Computed minimum direct gap and formation energy for crystals of four elements

Calculated with PBE in VASP, the minimum direct gap and formation energy of 18 crystals of four elements are summarized in the following table. Unlike the other columns, the mean atomic mass is obtained from the formula rather than from the calculations.

```
crystal             minimum direct gap (eV)  formation energy (eV/atom)  mean atomic mass (u)
Ge2As2Te3S2 (Cm)                      0.342                       -0.03                 82.45
WSiGeS6 (P2)                          0.356                       -0.20                 52.99
Be2CdHgSe4 (P3m1)                     0.602                       -0.47                 80.86
VZn4AlO8 (P2/m)                       0.618                       -1.83                 33.39
Na2LiGaAs2 (Cmce)                     0.651                       -0.56                 45.41
MgZn2Hg2S5 (Imm2)                     0.977                       -0.64                 71.65
LaInCu2O4 (C2/m)                      1.194                       -1.69                 55.60
Li4PdPtF12 (R-3m)                     1.645                       -1.92                 30.96
TaSbP4O10 (Pc)                        1.646                       -1.70                 36.66
MgCd2MoO6 (I4/m)                      1.833                       -1.70                 44.11
Zr2TiSnO8 (I-42m)                     2.145                       -2.81                 39.75
Cs2CdAu4S4 (Ibam)                     2.145                       -0.61                117.67
ScAl2GaN4 (R-3m)                      2.182                       -1.03                 28.08
Sr4NbAlO8 (C2/m)                      2.619                       -2.94                 42.74
BaSrZr2O6 (Cmmm)                      3.396                       -3.29                 50.34
MgZnSi2N4 (P2_1)                      3.879                       -0.99                 25.24
Cs2LaTlCl6 (Fm-3m)                    3.955                       -2.00                 82.18
CsRbHfCl6 (F-43m)                     4.223                       -2.05                 67.73
```

The minimum direct gap ranges from 0.342 eV for Ge2As2Te3S2 to 4.223 eV for CsRbHfCl6. A larger minimum direct gap mostly goes together with a lower formation energy. For Cs2CdAu4S4 and VZn4AlO8, the trend does not hold: the minimum direct gap is 2.145 eV for Cs2CdAu4S4 and 0.618 eV for VZn4AlO8, whereas the formation energy is -0.61 eV/atom and -1.83 eV/atom, respectively, so the formation energy of Cs2CdAu4S4 is higher. Zr2TiSnO8 and ScAl2GaN4 have nearly the same minimum direct gap (2.145 eV and 2.182 eV) but clearly different formation energies (-2.81 eV/atom and -1.03 eV/atom).